This memo collects calculated change in volume per atom, distance to the site's neighbours and maximum gap near the Fermi level for 7 point defects in crystals that contain strontium. The calculations were run with PBEsol in Quantum ESPRESSO.

```
crystal    crystal structure                      defect  change in volume (%)  mean distance to neighbours (Å)  max. gap near the Fermi level (eV)
SrCl2               fluorite                      25% Se                 4.177                             3.11                               3.259
Sr2ZrHfO6               I4/m  Ca-doped, cell of 30 atoms                −0.898                             2.67                               3.966
SrCa3F8                Pm-3m                     12.5% O                 0.880                             2.62                               5.069
Sr2TaAlO6              Fm-3m                     16.7% S                27.406                             2.53                               3.573
Sr2GaSbO6             P4/mbm  Pb-doped, cell of 40 atoms                 4.884                             2.14                               0.830
SrTiO3      cubic perovskite                      25% In                 5.640                             2.08                               2.735
SrTi2PbO6               Pmm2                     16.7% N                13.476                             2.06                               0.842
```

The change in volume per atom and the distance to the site's neighbours mostly move in opposite directions. A crystal with a larger change in volume per atom usually has a smaller distance to the site's neighbours. Compare Sr2TaAlO6 with 16.7% S and SrTiO3 with 25% In: the change in volume per atom is larger for Sr2TaAlO6 with 16.7% S (27.406 % as opposed to 5.640 %), yet the distance to the site's neighbours of Sr2TaAlO6 with 16.7% S is larger, at 2.53 Å against 2.08 Å. The largest change in volume per atom in the table belongs to Sr2TaAlO6 with 16.7% S (27.406 %), and the smallest belongs to Ca-doped Sr2ZrHfO6 (−0.898 %).